Calculated minimum optical phonon frequency, density of states near the Fermi level, lattice parameter a and maximum zone-centre phonon frequency without LO shift of crystals with the half-Heusler structure

Listed below are 10 crystals with the half-Heusler structure together with their minimum optical phonon frequency, density of states near the Fermi level, lattice parameter a and maximum zone-centre phonon frequency without LO shift, as calculated in Quantum ESPRESSO at the PBE level.

\begin{tabular}{lrrrr}
\hline
crystal & min. optical phonon at Γ (cm⁻¹) & DOS within 0.2 eV of the Fermi level (states/eV per atom) & a (Å) & max. phonon at Γ, no LO shift (cm⁻¹) \\
\hline
CoMoSi & 260.4 & 1.261 & 5.55 & 317.67 \\
NiMoSi & 234.9 & 0.884 & 5.60 & 284.97 \\
NbCoSb & 186.8 & 1.440 & 5.97 & 221.51 \\
NiIrSi & 183.2 & 0.886 & 5.55 & 256.63 \\
MnPtSb & 158.6 & 0.313 & 6.23 & 169.31 \\
MgNiBi & 147.7 & 0.494 & 6.27 & 215.96 \\
CuPtSb & 128.9 & 0.492 & 6.15 & 166.70 \\
ScInSn & 99.2 & 1.046 & 6.93 & 155.26 \\
AgHgO & 93.8 & 0.259 & 5.91 & 118.39 \\
ScTlGe & 89.9 & 0.907 & 6.81 & 153.53 \\
\hline
\end{tabular}

The lattice parameter a and the minimum optical phonon frequency tend to move in opposite directions: a larger lattice parameter a mostly goes with a lower minimum optical phonon frequency. One case running against this is MnPtSb, whose lattice parameter a (6.23 Å) exceeds that of AgHgO (5.91 Å) while its minimum optical phonon frequency (158.6 cm⁻¹) is higher than that of AgHgO (93.8 cm⁻¹). If we separate out the 3 crystals that contain silicon, their mean lattice parameter a comes to 5.57 Å, compared with 6.32 Å for the rest.